Data set: point defects in crystals that contain cobalt and their maximum shift of a host atom, outward shift of the neighbours and density of states near the Fermi level

Each row of the table is one of 9 point defects in crystals that contain cobalt. The columns give maximum shift of a host atom, outward shift of the neighbours and density of states near the Fermi level, calculated with PBEsol and the program Quantum ESPRESSO.

| crystal | crystal structure | defect | max. shift of a host atom (Å) | mean outward shift of neighbours (Å) | DOS within 0.4 eV of the Fermi level (states/eV per atom) |
|---|---|---|---|---|---|
| LiSc2Co | Heusler | Sc vacancy, cell of 31 atoms | 0.99 | -0.44 | 0.751 |
| TiCoSi | P-62m | Si vacancy (next to 3 Co and 6 Ti), cell of 26 atoms | 0.23 | -0.12 | 0.667 |
| CoAgSi4 | R-3m | Co-on-Si antisite (10-fold site), cell of 24 atoms | 0.27 | -0.08 | 0.427 |
| FeCo | Cmmm | Fe vacancy, cell of 31 atoms | 0.07 | -0.05 | 0.904 |
| TaNbCo4 | F-43m | Co-on-Nb antisite, cell of 24 atoms | 0.18 | -0.05 | 1.425 |
| CoP3 | Im-3 | Co vacancy, cell of 31 atoms | 0.07 | -0.03 | 0.210 |
| Fe3Co2Ni | P4/mmm | Fe vacancy (next to 8 Co and 6 Fe), cell of 23 atoms | 0.07 | -0.03 | 0.878 |
| CoNi3Pd4 | R-3m | Pd-on-Co antisite, cell of 32 atoms | 0.06 | 0.05 | 1.367 |
| CoSi2 | fluorite | Si-on-Co antisite, cell of 24 atoms | 0.14 | 0.14 | 0.247 |

There is a general trend between the outward shift of the neighbours and the maximum shift of a host atom. It is not strict, but a larger outward shift of the neighbours mostly means a smaller maximum shift of a host atom. An exception to the trend: the Si-on-Co antisite in CoSi2 has a larger outward shift of the neighbours than the Fe vacancy in FeCo (0.14 Å against -0.05 Å), but a larger maximum shift of a host atom (0.14 Å against 0.07 Å). For the Si-on-Co antisite in CoSi2 the outward shift of the neighbours is 0.14 Å, the largest value in the table. For the Sc vacancy in LiSc2Co it is -0.44 Å, the smallest value.